**Distance to the site's neighbours and change in volume per atom of point defects in crystals that contain tin**

Below are the distance to the site's neighbours and change in volume per atom of 7 point defects in crystals that contain tin. The values are results of PBE calculations carried out with VASP.

| crystal | crystal structure | defect | mean distance to neighbours (Å) | change in volume (%) |
|---|---|---|---|---|
| Au5Sn | R32 | 20% Cu | 2.933 | -5.0 |
| SnPb6S7 | R-3m | 4.76% P | 2.882 | -0.5 |
| Na6Sn2S7 | C2/c | In-doped, cell of 30 atoms | 2.479 | -0.7 |
| Si4Sn3 | R3m | 5.56% Al | 2.464 | -1.3 |
| SnC | P6_3mc | 25% B | 2.275 | 3.2 |
| Si5GeSnC5 | P3m1 | 20% B | 2.130 | 1.9 |
| Si4GeSnC4 | Cm | B-doped, cell of 30 atoms | 2.010 | 1.4 |

The change in volume per atom is largest for SnC with 25% B (3.2 %) and smallest for Au5Sn with 20% Cu (-5.0 %). The distance to the site's neighbours and the change in volume per atom tend to change in opposite directions: crystals with a larger distance to the site's neighbours mostly have a smaller change in volume per atom. SnPb6S7 with 4.76% P has a larger distance to the site's neighbours than Si4Sn3 with 5.56% Al (2.882 Å against 2.464 Å), but its change in volume per atom is larger (-0.5 % against -1.3 %). The mean change in volume per atom is 2.2 % for the 3 crystals that contain carbon and -1.9 % for all other crystals in the table.